Results for films that contain arsenic: minimum direct gap and electron affinity

This table contains 9 films that contain arsenic. Their minimum direct gap and electron affinity were not taken from experiment but calculated with PBEsol in VASP.

\begin{tabular}{lrrrr}
\hline
crystal & crystal structure & film & minimum direct gap (eV) & electron affinity (eV) \\
\hline
Ga2InAsP2(010) & Cm & 6.0 Å & 0.9 & 4.845 \\
Al2Ga2In2As3P3(100) & – & 8 Å, P at the surface & 1.1 & 4.205 \\
Ga3AsP2(100) & Imm2 & 7.8 Å & 1.3 & 4.169 \\
Ga2In2SbAs3(11-20) & R3m & 10.6 Å & 0.6 & 4.165 \\
CdSnAs2(11-20) & R-3m & 4.0 Å & 1.4 & 3.964 \\
Al2GaAsP2(11-20) & P3m1 & 3.9 Å & 2.1 & 3.820 \\
Al5As2P3(100) & Imm2 & 3.9 Å & 2.1 & 3.808 \\
In3As2N(100) & Imm2 & 4.0 Å & 1.7 & 3.730 \\
AlGaIn3As5(010) & Cm & 4.2 Å & 1.6 & 3.646 \\
\hline
\end{tabular}

Of the crystals listed, 5 contain indium. Their mean minimum direct gap is 1.2 eV, against 1.7 eV for the remaining entries. Crystals with a larger minimum direct gap tend to have a smaller electron affinity. Against this tendency, the electron affinity of Al2GaAsP2(11-20) (3.820 eV) is larger than that of AlGaIn3As5(010) (3.646 eV), even though the minimum direct gap of Al2GaAsP2(11-20) (2.1 eV) is larger than that of AlGaIn3As5(010) (1.6 eV).